Calculated maximum zone-centre phonon frequency without LO shift, volume per atom, lattice thermal conductivity at 300 K and band gap for crystals that contain gallium

This table holds calculated values of maximum zone-centre phonon frequency without LO shift, volume per atom, lattice thermal conductivity at 300 K and band gap for 7 crystals that contain gallium. The calculations used PBEsol and were run in the unnamed code.

```
crystal       structure  max. phonon at Γ, no LO shift (cm⁻¹)  volume per atom (Å³)  lattice thermal conductivity at 300 K (W/(m K))  band gap (eV)
AlGa4N5             R3m                                 771.9                 11.20                                            119.6          2.005
Al2Ga3N5           Imm2                                 744.4                 11.01                                             89.6          2.379
AlGa4Sb5          I-4m2                                 328.7                 28.66                                             24.3          0.223
Al2Ga4Sb3As3       P3m1                                 328.3                 25.64                                             19.5          0.000
AlGa4Sb5            R3m                                 320.4                 28.66                                             25.7          0.147
Ga2Se3           I4_1md                                 301.1                 27.54                                              1.5          1.729
Ga7Sb3As4           R3m                                 255.4                 25.17                                             15.5          0.000
```

As the maximum zone-centre phonon frequency without LO shift grows, the band gap tends to grow with it, though not in every case. Compare Al2Ga4Sb3As3 and Ga2Se3: the maximum zone-centre phonon frequency without LO shift is 328.3 cm⁻¹ for Al2Ga4Sb3As3 and 301.1 cm⁻¹ for Ga2Se3, while the band gap is 0.000 eV and 1.729 eV. Against the tendency, the band gap of Al2Ga4Sb3As3 is smaller. Among the 4 crystals that contain antimony, the band gap averages 0.092 eV. Outside this group the average is 2.038 eV.